**Band gap, ionisation energy and mean nearest-neighbour distance of films that contain potassium**

The table below lists the band gap, ionisation energy and mean nearest-neighbour distance of 16 films that contain potassium, all calculated with PBEsol in GPAW.

| crystal | crystal structure | film | band gap (eV) | ionisation energy (eV) | mean nearest-neighbour distance (Å) |
|---|---|---|---|---|---|
| KAsF6(11-20) | R-3 | 3.7 Å | 5.60 | 9.37 | 1.886 |
| RbK2Cl3(010) | Immm | 9.5 Å | 4.93 | 6.16 | 3.133 |
| KF(110) | – | 11 Å, K at the surface | 4.79 | 5.62 | 2.573 |
| KCl(110) | rock salt | 6.6 Å | 4.21 | 5.66 | 3.066 |
| KTlCl2(10-10) | P-3m1 | 15.0 Å | 3.58 | 6.09 | 3.029 |
| KLaTiO4(100) | P4/nmm | 5.7 Å | 2.36 | 4.30 | 2.087 |
| KAgBr2(10-10) | P-3m1 | 3.7 Å | 2.27 | 5.26 | 2.856 |
| KNaLi2Te2(110) | Pmma | 4.6 Å | 2.14 | 3.96 | 2.815 |
| CsKSe(110) | half-Heusler | 5.7 Å | 1.80 | 3.19 | 3.256 |
| K2Be2AsP(11-20) | P-6m2 | 3.8 Å | 1.62 | 3.49 | 2.387 |
| K2Na4S3(111) | – | 11 Å, K at the surface | 1.54 | 2.38 | 2.851 |
| KTlO(010) | C2/m | 7.2 Å | 1.42 | 3.69 | 2.376 |
| KZnP(11-20) | P6_3/mmc | 6.1 Å | 1.10 | 4.01 | 2.547 |
| K3Na2Bi5S10(11-20) | – | 10 Å, Na at the surface | 1.07 | 4.79 | 2.766 |
| K4HgP2(11-20) | R-3m | 11.2 Å | 0.66 | 2.73 | 2.828 |
| K4ZnAsP(11-20) | R3m | 14.1 Å | 0.48 | 2.87 | 2.793 |

If you plot the ionisation energy against the band gap, most points follow a rising trend, so a larger band gap usually means a higher ionisation energy. Contrary to this tendency, CsKSe(110) has a larger band gap than K3Na2Bi5S10(11-20) (1.80 eV against 1.07 eV), while its ionisation energy is lower (3.19 eV against 4.79 eV). Likewise, the ionisation energy of K2Be2AsP(11-20), 3.49 eV, is lower than that of KZnP(11-20), 4.01 eV, even though the band gap of K2Be2AsP(11-20) is larger (1.62 eV versus 1.10 eV). As for the ionisation energy, the two ends of the range are marked by KAsF6(11-20) with 9.37 eV and by K2Na4S3(111) with 2.38 eV. A mean ionisation energy of 3.27 eV is found for the 4 crystals that contain phosphorus, against 5.04 eV for all the others.